Substitution energy and gap between filled and empty levels across point defects in crystals that contain mercury

Here are calculated substitution energy and gap between filled and empty levels for 10 point defects in crystals that contain mercury. The calculations were done with r2SCAN+rVV10 in the unnamed plane-wave code.

| crystal | crystal structure | defect | substitution energy (eV) | gap between filled and empty levels (eV) |
|---|---|---|---|---|
| GaCuHg2Se4 | I-4 | Zn-doped, cell of 40 atoms | 0.40 | 0.00 |
| GaCuHg2S4 | I-4 | In-doped, cell of 32 atoms | -0.24 | 0.00 |
| Zn3Hg2Se5 | R3m | Cd-doped, cell of 30 atoms | 0.13 | 0.20 |
| HgCN2 | P2_1/c | As-doped, cell of 32 atoms | 2.80 | 0.51 |
| HgO | P3_221 | Se-doped, cell of 24 atoms | 1.14 | 0.49 |
| HgSe | P3_221 | Ge-doped, cell of 24 atoms | 0.62 | 0.58 |
| ZnHgS2 | P3m1 | Cl-doped, cell of 36 atoms | 0.02 | 0.00 |
| HgS | zinc blende | Pb-doped, cell of 32 atoms | -0.23 | 0.45 |
| MgZn2Hg3O6 | P3m1 | Ga-doped, cell of 36 atoms | -1.72 | 0.00 |
| HgTe | zinc blende | Mn-doped, cell of 32 atoms | -0.77 | 0.00 |

For the crystals that contain zinc, 3 in all, the gap between filled and empty levels averages 0.07 eV. For the remaining ones it averages 0.29 eV. On the whole, substitution energy rises with gap between filled and empty levels in this table, with some exceptions. One exception is Pb-doped HgS: its gap between filled and empty levels is larger than that of Zn-doped GaCuHg2Se4 (0.45 eV against 0.00 eV), yet its substitution energy is lower (-0.23 eV against 0.40 eV).